## Volume per atom, density, minimum direct gap and effective hole mass in a set of crystals of space group P4/nmm

What follows is a table of volume per atom, density, minimum direct gap and effective hole mass for 10 crystals of space group P4/nmm, computed with PBEsol in CP2K 2026.2.

| crystal | volume per atom (Å³) | density (g/cm³) | minimum direct gap (eV) | hole mass (mₑ) |
|---|---|---|---|---|
| KCuTe | 26.563 | 4.798 | 0.564 | 0.3 |
| LaTeF | 23.266 | 6.792 | 0.390 | 0.3 |
| KNaTe | 34.532 | 3.041 | 1.877 | 0.6 |
| RbLiSe | 26.298 | 3.607 | 2.295 | 0.9 |
| CsLiSe | 28.905 | 4.190 | 2.355 | 0.9 |
| RbLiS | 23.158 | 2.975 | 2.849 | 1.0 |
| SrClF | 19.647 | 4.003 | 5.958 | 1.4 |
| PbClF | 20.425 | 7.091 | 3.290 | 1.6 |
| NbNO5 | 10.976 | 4.039 | 2.057 | 1.8 |
| NbPO5 | 12.147 | 3.982 | 3.457 | 1.9 |

Of all entries, SrClF shows the largest minimum direct gap, 5.958 eV, and LaTeF the smallest, 0.390 eV. There is a tendency for effective hole mass and minimum direct gap to rise together: where the effective hole mass is larger, the minimum direct gap is usually larger too. An exception shows up with NbNO5, whose effective hole mass of 1.8 mₑ is larger than that of RbLiS (1.0 mₑ). Its minimum direct gap, 2.057 eV, is nonetheless smaller than the 2.849 eV of RbLiS. If you take the 3 crystals that contain tellurium, their minimum direct gap averages 0.944 eV, while the rest come to 3.180 eV.